This page collects calculated net spin moment per atom and bulk modulus for 8 crystals of three elements. The calculations used PBEsol in VASP 6.6.1.

```
crystal          structure  net moment per atom (μB)  bulk modulus (GPa)
CaFeH3    cubic perovskite                     0.207                 102
MnPtSb        half-Heusler                     1.335                 131
MgCu3O4             P4/mmm                     0.101                 191
AlFe3H               Pm-3m                     1.215                 202
FeRu2Pb            Heusler                     1.052                 208
Mn3InC               Pm-3m                     0.859                 212
Co3Ni2Ru              Pmmm                     0.950                 243
ZrCrN2              P4/mmm                     0.709                 245
```

We see no clear pattern between bulk modulus and net spin moment per atom in this set. The net spin moment per atom ranges from 0.101 μB for MgCu3O4 to 1.335 μB for MnPtSb.